Calculated band gap and effective hole mass for crystals that contain strontium

I calculated the band gap and effective hole mass of 6 crystals that contain strontium with MS2, using VASP, and the table lists the results. The structures used here had been relaxed beforehand with r2SCAN, not with the method of the calculations themselves. Of the quantities listed, only the mean atomic mass is not a calculated value, because it is given by the formula.

```
crystal,band gap (eV),hole mass (mₑ),mean atomic mass (u)
SrCaZr2O6 (Cmmm),3.59,1.27,41
Sr2Al3Ge3PbH3 (R3),0.58,0.59,57
SrZr2PbO6 (Cmmm),3.17,0.52,57
Sr2Si (Pnma),0.65,0.39,68
Sr2Ge (Pnma),0.55,0.30,83
Sr2Sn (Pnma),0.36,0.30,98
```

A larger effective hole mass mostly goes with a lower mean atomic mass in this table.